# Computed shear modulus, minimum direct gap and effective hole mass of crystals that contain lithium

Listed below are the shear modulus, minimum direct gap and effective hole mass of 11 crystals that contain lithium. The values were calculated with VASP at the PBEsol level.

```
crystal                     shear modulus (GPa)  minimum direct gap (eV)  hole mass (mₑ)
Li8SnO6 (P6_3cm)                             43                      2.3            2.01
LiTa2AgO6 (R32)                              72                      1.9            1.88
LiNbO3 (R3c)                                 67                      3.5            1.86
LiC (Immm)                                   30                      3.5            1.80
Li5AgSO2 (P4/mmm)                            25                      2.6            1.12
LiBr (wurtzite)                               6                      4.8            1.05
Li3NbTe3S (R3m)                               5                      2.0            0.91
Li2LuBiS4 (C2/m)                             30                      2.4            0.83
LiIn2CuTe4 (I-4)                             15                      0.6            0.19
LiPbBr3 (cubic perovskite)                    7                      1.4            0.13
LiAgH2 (R-3m)                                20                      0.7            0.12
```

As a general tendency, crystals whose effective hole mass is larger also have a higher shear modulus. One counterexample is found in Li3NbTe3S, whose effective hole mass is larger than that of LiAgH2 (0.91 mₑ against 0.12 mₑ) while its shear modulus is lower (5 GPa against 20 GPa). The shear moduli range from 5 GPa for Li3NbTe3S to 72 GPa for LiTa2AgO6.